### Comparing elastic constants C33 across crystals of space group R-3m that contain nitrogen

The elastic constants C33 shown below were not measured but calculated, with PET-OMAD-S in UPET, for 13 crystals of space group R-3m that contain nitrogen. The mean atomic mass is listed only for comparison, since it can be found from the formula without any calculation.

| crystal | C33 (GPa) | mean atomic mass (u) |
|---|---|---|
| NaN3 | 88.3 | 16.3 |
| Ca2NCl | 104.6 | 32.4 |
| YSc6N7 | 412.2 | 32.6 |
| AlMoN2 | 667.8 | 37.7 |
| Sc2GaInN4 | 368.0 | 41.3 |
| SiGe3Sn2N8 | 512.7 | 42.5 |
| Sr2HN | 112.7 | 47.6 |
| Zr4NbN5 | 372.3 | 52.8 |
| ZrMoN2 | 405.3 | 53.8 |
| Sr2NCl | 87.7 | 56.2 |
| Hf2Ti2C3N | 452.5 | 62.8 |
| Zr3Hf2N5 | 378.9 | 70.1 |
| Ba2NCl | 66.4 | 81.0 |

Knowing the elastic constant C33 of a crystal in this table does not tell us much about its mean atomic mass, since the two show no clear relation here. Averaged over the 3 crystals that contain chlorine, the elastic constant C33 is 86.2 GPa. For all the other crystals, the average is 377.1 GPa. Of all the crystals listed, AlMoN2 has the highest elastic constant C33 (667.8 GPa) and Ba2NCl the lowest (66.4 GPa). Calculations like these cannot tell us whether every one of these crystals can actually be made, and some of them exist only on paper.